Using CP2K 2026.2, I obtained the electron affinity, ionisation energy, minimum direct gap and surface energy of 10 films with (0001) faces at the PBEsol level. These calculated values are listed in the table.

| crystal | crystal structure | film | electron affinity (eV) | ionisation energy (eV) | minimum direct gap (eV) | surface energy (J/m²) |
|---|---|---|---|---|---|---|
| AlN(0001) | P6_3/mmc | 6.3 Å | 2.1 | 5.46 | 3.9 | 1.02 |
| AlGaO3(0001) | R-3 | 4.4 Å | 3.2 | 6.09 | 2.9 | 1.27 |
| Ga2O3(0001) | R-3c | 4.5 Å | 4.1 | 6.33 | 2.3 | 1.21 |
| Ga2Se3(0001) | P6_122 | 12.8 Å | 4.8 | 5.75 | 1.0 | 0.11 |
| Rh2S3(0001) | R-3c | 7.9 Å | 5.0 | 5.18 | 0.5 | 1.27 |
| Te(0001) | P3_121 | 6.0 Å | 5.0 | 5.58 | 1.0 | 0.25 |
| In2O3(0001) | R-3c | 14.5 Å | 5.3 | 6.45 | 1.2 | 1.27 |
| AlCoO3(0001) | R-3 | 8.6 Å | 5.6 | 6.81 | 1.2 | 1.61 |
| Ge3N4(0001) | P6_3/m | 4.6 Å | 5.9 | 6.20 | 0.4 | 2.14 |
| GeO2(0001) | P3_221 | 5.7 Å | 6.1 | 8.05 | 2.0 | 1.67 |

At 2.14 J/m², the surface energy of Ge3N4(0001) is the highest in the table. The lowest surface energy, 0.11 J/m², belongs to Ga2Se3(0001). As a rule, though not without exception, a crystal with a larger electron affinity also has a higher surface energy here. The trend breaks down for Te(0001) relative to AlGaO3(0001). Its electron affinity is larger, at 5.0 eV against 3.2 eV, but its surface energy is lower, at 0.25 J/m² against 1.27 J/m².